For 13 crystals of space group P3m1, we calculated the volume per atom and density with LAK as implemented in VASP.

| crystal | volume per atom (Å³) | density (g/cm³) |
|---|---|---|
| NbWCN | 11.068 | 11.4 |
| ZnHg3Se2S2 | 27.524 | 6.7 |
| Ga2CO | 12.807 | 5.4 |
| LaYSc2O6 | 13.399 | 5.1 |
| GaBN2 | 8.850 | 5.1 |
| Al2GaB3Sb6 | 24.592 | 5.0 |
| GaIn2AsP2 | 25.842 | 4.7 |
| AlGa5P6 | 20.951 | 3.7 |
| Si3Sn | 24.159 | 3.5 |
| Al3SbAsP | 24.800 | 3.4 |
| Si2Ge | 21.429 | 3.3 |
| Sc2BN3 | 12.293 | 3.2 |
| LiAlO2 | 9.943 | 2.8 |

The density does not follow the volume per atom in any clear way here. Density follows directly from two quantities, the mean atomic mass and the volume per atom. Their ratio, with mass in u and volume in Å³, is multiplied by 1.6605 to give g/cm³. Separating the 3 crystals that contain nitrogen from the rest gives mean volume per atom values of 10.737 Å³ and 20.545 Å³, respectively. The volume per atom is largest for ZnHg3Se2S2 and smallest for GaBN2.